Calculated density and volume per atom for crystals that contain zirconium

The 7 crystals that contain zirconium in the table come with their density and volume per atom. These are PBE+D3(BJ) results from the unnamed code. Note on the mass column: these values come from the formulas, not from the calculations.

```
crystal  structure  density (g/cm³)  mean atomic mass (u)  volume per atom (Å³)
Zr2C        P4/nmm             7.20                    65                  15.0
ZrC      rock salt             6.72                    52                  12.8
ZrBiSe3       P3m1             6.55                   107                  27.2
Zr2BAs3       P3m1             6.30                    70                  18.4
ZrB2        P6/mmm             6.23                    38                  10.0
ZrB      rock salt             5.90                    51                  14.4
ZrN2     CdI2 type             5.13                    40                  12.9
```

Where the mean atomic mass is higher, the volume per atom is usually larger too. ZrC breaks the pattern when set beside ZrB. Its mean atomic mass is higher (52 u against 51 u). Its volume per atom, however, is smaller (12.8 Å³ against 14.4 Å³). The largest volume per atom in the table belongs to ZrBiSe3, at 27.2 Å³. The smallest belongs to ZrB2, at 10.0 Å³.